## Notes on crystals that contain nickel: elastic constant C44 and density

We look at 6 crystals that contain nickel in this table. The elastic constant C44 and density were calculated with LDA, using VASP.

| crystal | C44 (GPa) | density (g/cm³) |
|---|---|---|
| Ti3NiSi8 (Pm-3m) | 49.5 | 3.728 |
| NiO (zinc blende) | 33.9 | 6.106 |
| TiAlNi2 (Heusler) | 107.5 | 6.633 |
| NiAg (WC type) | 45.2 | 10.512 |
| AlNi2W (Heusler) | 117.3 | 11.160 |
| NiIr3 (P4/mmm) | 246.6 | 20.219 |

Of all crystals here, NiIr3 has the highest density: 20.219 g/cm³. Ti3NiSi8 has the lowest density: 3.728 g/cm³. In most cases a higher elastic constant C44 goes with a higher density. Compare Ti3NiSi8 with NiO. The elastic constant C44 is 49.5 GPa for Ti3NiSi8 and 33.9 GPa for NiO. By the tendency, you would expect the opposite of what we find: the density of Ti3NiSi8 is lower, 3.728 g/cm³ against 6.106 g/cm³.